# Films that contain tellurium: minimum direct gap and electron affinity

For 10 films that contain tellurium, the minimum direct gap and electron affinity were calculated with SCAN. The calculations were run in VASP, and the results are collected in the table. The crystal structures had been relaxed with PBEsol before these calculations.

| crystal | crystal structure | film | minimum direct gap (eV) | electron affinity (eV) |
|---|---|---|---|---|
| Zn2TeSe(11-20) | P3m1 | 10.3 Å | 2.1 | 3.501 |
| Ga2Cu2Te3Se(110) | – | 8 Å, Se at the surface | 1.2 | 3.976 |
| Zn2Te3O8(001) | C2/c | 5.8 Å | 3.7 | 2.443 |
| LiBiTeSe(100) | Pmn2_1 | 8.9 Å | 0.6 | 4.354 |
| ZnTe(110) | zinc blende | 8.6 Å | 2.2 | 3.160 |
| SnTe(001) | rock salt | 9.4 Å | 0.2 | 3.881 |
| Sn2Pb3Te3Se2(010) | Imm2 | 12.5 Å | 0.6 | 3.534 |
| Bi3SbTe3Se3(010) | Cm | 4.2 Å | 1.5 | 3.581 |
| GaCuTe2(110) | – | 8 Å, Te at the surface | 1.2 | 3.908 |
| Zn2Cd2TeS3(11-20) | – | 8 Å, Te at the surface | 2.6 | 3.477 |

When the crystals are compared by minimum direct gap, those with the larger values are mostly found to have a smaller electron affinity. This does not hold for every pair. Ga2Cu2Te3Se(110) has a larger minimum direct gap than SnTe(001) (1.2 eV against 0.2 eV), but a larger electron affinity (3.976 eV against 3.881 eV). Another exception is given by GaCuTe2(110) and Sn2Pb3Te3Se2(010). The larger minimum direct gap is found for GaCuTe2(110) (1.2 eV against 0.6 eV), but its electron affinity of 3.908 eV is larger than the 3.534 eV of Sn2Pb3Te3Se2(010). Of all crystals in the table, SnTe(001) has the smallest minimum direct gap (0.2 eV) and Zn2Te3O8(001) the largest (3.7 eV). Averaged over the 4 crystals that contain zinc, the minimum direct gap is 2.7 eV. For the remaining crystals, the average is 0.9 eV.